## Calculated maximum atomic spin moment and maximum gap near the Fermi level of point defects in crystals that contain oxygen

Listed in the table are the maximum atomic spin moment and maximum gap near the Fermi level of 12 point defects in crystals that contain oxygen, computed with revPBE using the GPAW code. Before these calculations, the structures had been relaxed with another method, PBE.

| crystal | crystal structure | defect | max. spin moment of an atom (μB) | max. gap near the Fermi level (eV) |
|---|---|---|---|---|
| Ba2ZrTiO6 | Fm-3m | 16.7% N | 0.275 | 1.219 |
| Mg5Zn2O7 | C2/m | 20% Cu | 0.599 | 1.349 |
| TiSiO4 | Pnc2 | Ti vacancy, cell of 23 atoms | 0.422 | 1.679 |
| SnSiO4 | P2 | 8.33% N | 0.285 | 1.755 |
| ZrHfGe2O8 | I-4 | Bi-doped, cell of 24 atoms | 0.171 | 2.232 |
| Li2ZrTeO6 | R3 | Nb-doped, cell of 40 atoms | 0.096 | 2.775 |
| Hf2SiGeO8 | I-4 | Ta-doped, cell of 24 atoms | 0.713 | 3.141 |
| AlGaO3 | C2/m | Ga vacancy, cell of 29 atoms | 0.362 | 3.319 |
| HfO2 | P4_2/nmc | Ta-doped, cell of 24 atoms | 0.698 | 3.842 |
| ScPO4 | I-4 | Pb-doped, cell of 24 atoms | 0.149 | 3.896 |
| Li3PO4 | Pmn2_1 | Sn-doped, cell of 32 atoms | 0.093 | 4.385 |
| KBe2BO3F2 | R32 | B vacancy, cell of 35 atoms | 0.515 | 4.926 |

The maximum atomic spin moment is largest for Ta-doped Hf2SiGeO8 (0.713 μB) and smallest for Sn-doped Li3PO4 (0.093 μB). The maximum gap near the Fermi level and the maximum atomic spin moment seem to vary independently in this set of crystals, with no clear pattern linking them.